For 10 crystals of four elements, the table gives the effective hole mass and extinction coefficient at 589 nm as calculated with PBEsol. The calculations were run in GPAW. Unlike the other columns, the mean atomic mass was not calculated but taken from the formula.

```
crystal     structure  hole mass (mₑ)  extinction coefficient at 589 nm  mean atomic mass (u)
TaNbIn2O8          P2           1.951                              0.00                    53
Mg4ZnCdO6       P-3m1           1.228                              0.00                    31
Ba2ZrTiO6      P4/mmm           1.223                              0.03                    51
LaLu2YO6       Pmn2_1           1.123                              0.00                    67
Ba2BiSbO6         R-3           0.797                              0.00                    70
TaAlPb2O6      P4/mmm           0.454                              0.02                    72
ZrTiPb2O6      P4/mmm           0.424                              0.01                    65
ScTaSn2O6       Fm-3m           0.370                              0.23                    56
CuTeCN         P6_3mc           0.339                              0.27                    54
AlGaCu2Se4        I-4           0.191                              1.20                    67
```

The extinction coefficient at 589 nm and the effective hole mass mostly move in opposite directions here: when the extinction coefficient at 589 nm is higher, the effective hole mass tends to be smaller. This does not hold for Ba2ZrTiO6 and Ba2BiSbO6. Although Ba2ZrTiO6 has a higher extinction coefficient at 589 nm, 0.03 against 0.00, its effective hole mass of 1.223 mₑ is larger than the 0.797 mₑ of Ba2BiSbO6.